Calculated elastic constant C44 and elastic constant C12 for crystals that contain phosphorus

We take 11 crystals that contain phosphorus and compare their elastic constant C44 and elastic constant C12, calculated with GFN1-xTB using tblite 0.8.0. The mean atomic mass is not a calculated result. It follows directly from the formula.

```
crystal      structure  mean atomic mass (u)  C44 (GPa)  C12 (GPa)
B3PN2              R32                  15.2        1.6         64
AlIn6As3P4         R3m                  76.0       15.6         47
AlIn3P3N          P3m1                  59.8       16.8         54
Al3As2P         P6_3mc                  43.6       24.9         53
Al7As6P             R3                  47.8       25.7         49
Al8As5P3           R3m                  42.7       26.9         47
Al2InP3           P3m1                  43.6       27.1         49
Al2Ga5As5P2        R3m                  59.9       27.7         40
Al3Ga2As3P2        R3m                  50.7       28.0         44
Al3Ga2As2P3        R3m                  46.3       29.6         43
AlGa2In2P5       I-4m2                  55.1       42.1         37
```

Elastic constant C44 and elastic constant C12 roughly move against each other: where the elastic constant C44 is higher, the elastic constant C12 is mostly lower. Compare Al3As2P and AlIn6As3P4. The elastic constant C44 of Al3As2P is higher (24.9 GPa against 15.6 GPa), but its elastic constant C12 is higher (53 GPa against 47 GPa). Averaged over the 4 crystals that contain gallium, the elastic constant C44 is 31.9 GPa, against 19.8 GPa for the rest.